The following elastic constant C13, longitudinal speed of sound and bulk modulus of 10 crystals that contain tellurium were calculated with UPET at the PET-MAD-S 1.6 level.

```
crystal             C13 (GPa)  longitudinal speed of sound (km/s)  bulk modulus (GPa)
Pb4TeSe3 (R3m)             16                               2.113                20.8
Hg5Te4Se (I-4)             36                               2.675                39.6
Cu2HgPbTe4 (I-42m)         39                               2.914                43.7
HgZnTe2 (P3m1)             27                               2.994                42.2
CdHgTeS (R3m)              32                               3.192                46.1
ZnCd2Te3 (I-4m2)           34                               3.317                40.7
In2TeS (R-3m)              35                               3.518                48.8
Mg2Zn2TeSe3 (P3m1)         29                               4.168                48.2
Mg5Te3Se2 (R-3m)           30                               4.678                53.1
Mg4TeSeS2 (P3m1)           34                               4.966                48.1
```

The table gives no sign of a systematic relation between elastic constant C13 and bulk modulus. Among these crystals, the highest elastic constant C13 belongs to Cu2HgPbTe4 and the lowest elastic constant C13 to Pb4TeSe3.